## The density, volume per atom, minimum direct gap and formation energy of crystals of space group I-4m2 from calculation

For 15 crystals of space group I-4m2 I computed the density, volume per atom, minimum direct gap and formation energy with LDA. The calculations were carried out in VASP, and the table summarizes the results.

| crystal | density (g/cm³) | volume per atom (Å³) | minimum direct gap (eV) | formation energy (eV/atom) |
|---|---|---|---|---|
| Al2InSb2As | 4.8 | 28.04 | 0.37 | -0.1833 |
| Ga5SbAs2P2 | 5.1 | 22.11 | 0.48 | -0.2786 |
| Ga3AsP2 | 4.7 | 20.41 | 1.32 | -0.3766 |
| Mg2CdHg2Te5 | 6.0 | 33.07 | 0.52 | -0.4538 |
| Cd4PbSeS4 | 5.4 | 26.45 | 0.98 | -0.5553 |
| Cd3SeS2 | 5.3 | 25.14 | 0.72 | -0.6238 |
| Mg2CdHg2Se5 | 5.9 | 26.87 | 0.37 | -0.6709 |
| Zn5TeS4 | 4.8 | 20.19 | 1.18 | -0.7550 |
| Mg2CdHg2S5 | 5.1 | 23.46 | 0.84 | -0.8347 |
| TiSnO4 | 5.1 | 12.40 | 2.73 | -2.6731 |
| HfTiGe2O8 | 6.3 | 10.90 | 3.16 | -2.7460 |
| ZrHfGe2O8 | 6.6 | 11.38 | 4.09 | -2.9869 |
| TaNbAl2O8 | 6.1 | 10.40 | 3.50 | -3.2082 |
| LuScV2O8 | 5.3 | 11.83 | 2.69 | -3.2900 |
| LuTaO4 | 8.5 | 13.69 | 2.94 | -3.6356 |

The minimum direct gap and the volume per atom broadly run against each other in this table. A larger minimum direct gap usually comes with a smaller volume per atom. The trend breaks down for Cd4PbSeS4 relative to Ga5SbAs2P2. Its minimum direct gap is larger, at 0.98 eV against 0.48 eV, but its volume per atom is larger, at 26.45 Å³ against 22.11 Å³. Whether all of these crystals can be prepared is not addressed by calculations of this type, and several of them have so far been proposed only on paper.